Table of crystals with the bcc structure with their volume per atom and density

Calculations with PBE+D3(BJ), run in the unnamed code, provide the volume per atom and density of the 8 crystals with the bcc structure in the table below.

| crystal | volume per atom (Å³) | density (g/cm³) |
|---|---|---|
| Cs | 110.35 | 2.0 |
| Cr | 11.23 | 7.7 |
| Si | 13.90 | 3.4 |
| Nb | 17.50 | 8.8 |
| Mo | 15.34 | 10.4 |
| Ta | 17.71 | 17.0 |
| Tl | 29.55 | 11.5 |
| Fe | 11.01 | 8.4 |

We find no clear pattern between the density and the volume per atom in these crystals. A crystal's density is its mean atomic mass over its volume per atom. For masses in u and volumes in Å³, a factor of 1.6605 yields the value in g/cm³. The smallest volume per atom belongs to Fe (11.01 Å³), the largest volume per atom to Cs (110.35 Å³).